This table gives calculated volume per atom, basal-plane product of resistivity and mean free path and basal-plane Drude plasma energy for 7 crystals of space group I4/mmm. All values come from PBEsol calculations that we run in Quantum ESPRESSO.

```
crystal   volume per atom (Å³)  basal-plane product of resistivity and mean free path (×10⁻¹⁶ Ω m²)  basal-plane Drude plasma energy (eV)
YFe2Si2                   14.5                                                                 13.3                                   3.4
Ti2Pd                     15.6                                                                 10.2                                   4.8
YRh2Si2                   16.0                                                                 18.9                                   3.7
Pt2Ge                     16.4                                                                 16.4                                   5.8
ZrGa3                     16.8                                                                 14.7                                   5.3
LaRu2Ge2                  18.3                                                                 25.1                                   3.3
TiIn2                     20.6                                                                 21.4                                   3.5
```

TiIn2 has the largest volume per atom in the table (20.6 Å³), and YFe2Si2 has the smallest volume per atom (14.5 Å³). Most crystals follow one pattern here: the larger the volume per atom, the larger the basal-plane product of resistivity and mean free path. The trend breaks for ZrGa3 and YRh2Si2. Although the volume per atom of ZrGa3 is larger (16.8 Å³, compared with 16.0 Å³ for YRh2Si2), the basal-plane product of resistivity and mean free path of ZrGa3 is smaller (14.7 ×10⁻¹⁶ Ω m², compared with 18.9 ×10⁻¹⁶ Ω m²).